## Point defects in crystals that contain oxygen: distance to the site's neighbours and change in volume per atom

For 8 point defects in crystals that contain oxygen, I computed the distance to the site's neighbours and change in volume per atom with CP2K at the PBEsol level, and the results are collected in the following table.

<table>
<tr><th>crystal</th><th>crystal structure</th><th>defect</th><th>mean distance to neighbours (Å)</th><th>change in volume (%)</th></tr>
<tr><td>NbFePb2O6</td><td>Pmm2</td><td>16.7% N</td><td>2.0352</td><td>−1.86</td></tr>
<tr><td>RbLiTa2O6</td><td>Pmm2</td><td>8.33% F</td><td>2.2428</td><td>0.97</td></tr>
<tr><td>ZrHfO4</td><td>P-4m2</td><td>25% Y</td><td>2.2535</td><td>1.88</td></tr>
<tr><td>KSnO3</td><td>P4mm</td><td>25% Pb</td><td>2.1400</td><td>2.06</td></tr>
<tr><td>ZrO2</td><td>P2_1/c</td><td>Pb-doped, cell of 24 atoms</td><td>2.2531</td><td>2.28</td></tr>
<tr><td>Ta2O5</td><td>Cmmm</td><td>20% N</td><td>2.0652</td><td>2.55</td></tr>
<tr><td>Bi2SeO2</td><td>I4/mmm</td><td>Ta-doped, cell of 25 atoms</td><td>1.9317</td><td>3.08</td></tr>
<tr><td>Sr2ZnCu2S2O2</td><td>I4/mmm</td><td>25% Cl</td><td>2.9522</td><td>5.44</td></tr>
</table>

- I find no clear connection between the distance to the site's neighbours and the change in volume per atom of these crystals.
- NbFePb2O6 with 16.7% N and Ta2O5 with 20% N are almost alike in distance to the site's neighbours, at 2.0352 Å and 2.0652 Å, while their change in volume per atom differs clearly, being −1.86 % for NbFePb2O6 with 16.7% N and 2.55 % for Ta2O5 with 20% N.
- Sr2ZnCu2S2O2 with 25% Cl has the largest change in volume per atom in the table, at 5.44 %, while NbFePb2O6 with 16.7% N has the smallest, at −1.86 %.